The band gaps reported here for 9 crystals of space group P-43m that contain tellurium are calculated values. They were obtained with GPAW, using GLLB-SC. The geometries were not relaxed in these calculations but had been optimized earlier with PBEsol. The column for the mean atomic mass contains no calculated results, since this quantity is determined by the formula.

| crystal | mean atomic mass (u) | band gap (eV) |
|---|---|---|
| Be4TeSe3 | 50.07 | 3.326 |
| Be4Te3Se | 62.23 | 3.066 |
| Zn4TeS3 | 60.66 | 2.410 |
| Li2Zn3Te4 | 80.05 | 2.288 |
| Zn4Te3S | 84.55 | 1.905 |
| Zn3CdTe4 | 102.37 | 1.803 |
| Cd4TeS3 | 84.18 | 1.722 |
| TaCu3Te4 | 110.25 | 1.696 |
| Cd4Te3S | 108.06 | 1.370 |

Where the mean atomic mass is higher, the band gap is mostly smaller. An exception to this trend is Be4Te3Se: its mean atomic mass is higher than that of Zn4TeS3 (62.23 u vs 60.66 u), yet its band gap is larger (3.066 eV vs 2.410 eV). The 3 crystals that contain cadmium have a mean band gap of 1.632 eV, whereas the mean for the remaining crystals is 2.449 eV. Of the crystals listed, Be4TeSe3 has the largest band gap (3.326 eV) and Cd4Te3S the smallest band gap (1.370 eV).